A table of crystals that contain lithium and their elastic constant C33 and refractive index

Here are 11 crystals that contain lithium with their elastic constant C33 and refractive index. None of these numbers were measured. They come from PBE calculations run in VASP.

<table>
<tr><th>crystal</th><th>structure</th><th>C33 (GPa)</th><th>long-wavelength refractive index</th></tr>
<tr><td>KLi2PS4</td><td>I-42m</td><td>34.0</td><td>2.010</td></tr>
<tr><td>Li4BrCl3</td><td>R-3m</td><td>61.2</td><td>1.756</td></tr>
<tr><td>Li2SnTeO6</td><td>R3</td><td>241.4</td><td>2.106</td></tr>
<tr><td>LiAlO2</td><td>R-3m</td><td>252.8</td><td>1.740</td></tr>
<tr><td>LiTaO3</td><td>R-3</td><td>115.7</td><td>2.031</td></tr>
<tr><td>LiBeBi</td><td>P6_3/mmc</td><td>31.0</td><td>4.196</td></tr>
<tr><td>LiAgF2</td><td>P3m1</td><td>148.6</td><td>1.751</td></tr>
<tr><td>Li2TaNbO6</td><td>P4/m</td><td>468.6</td><td>2.423</td></tr>
<tr><td>Li6BrClO2</td><td>P4/mmm</td><td>88.8</td><td>1.839</td></tr>
<tr><td>LiYSO</td><td>P3m1</td><td>221.5</td><td>2.109</td></tr>
<tr><td>NaLiCl2</td><td>P4/mmm</td><td>50.8</td><td>1.633</td></tr>
</table>

Li2TaNbO6 has the highest elastic constant C33 in the table, at 468.6 GPa. LiBeBi has the lowest, at 31.0 GPa. There is no obvious pattern between the refractive index and the elastic constant C33 in these data. Split the table in two. The 6 crystals that contain oxygen average 231.5 GPa in elastic constant C33, the rest 65.1 GPa.